Calculated density and volume per atom for crystals of space group P-6m2

This table contains calculated values of the density and volume per atom for 8 crystals of space group P-6m2. The calculations were made with PBE in VASP 6.6.1. Values of the mean atomic mass derive from the formula rather than from the calculations.

\begin{tabular}{lrrr}
\hline
crystal & density (g/cm³) & mean atomic mass (u) & volume per atom (Å³) \\
\hline
Ti2P4Se & 3.09 & 42.7 & 22.929 \\
KZn4SbO3 & 4.67 & 52.3 & 18.588 \\
GaSb2P3 & 4.37 & 67.7 & 25.713 \\
LiY2ZnIn2 & 5.67 & 80.0 & 23.423 \\
Y4P2Te3 & 4.83 & 88.9 & 30.601 \\
ZrHf5N6 & 12.57 & 89.0 & 11.757 \\
AlInCu2Au2 & 11.32 & 110.5 & 16.207 \\
KHgSb & 5.40 & 120.5 & 37.078 \\
\hline
\end{tabular}

The density ranges from 3.09 g/cm³ for Ti2P4Se to 12.57 g/cm³ for ZrHf5N6. The density mostly increases along with the mean atomic mass. This does not hold for KHgSb and ZrHf5N6. The mean atomic mass of KHgSb is higher, 120.5 u against 89.0 u, while its density is lower, 5.40 g/cm³ against 12.57 g/cm³. The atoms of KHgSb occupy more volume than those of ZrHf5N6 (37.078 Å³ against 11.757 Å³). This is why KHgSb is the less dense crystal, even though its atoms are heavier. For Y4P2Te3 and ZrHf5N6, the mean atomic mass is almost the same (88.9 u, 89.0 u), whereas the density is clearly different (4.83 g/cm³, 12.57 g/cm³).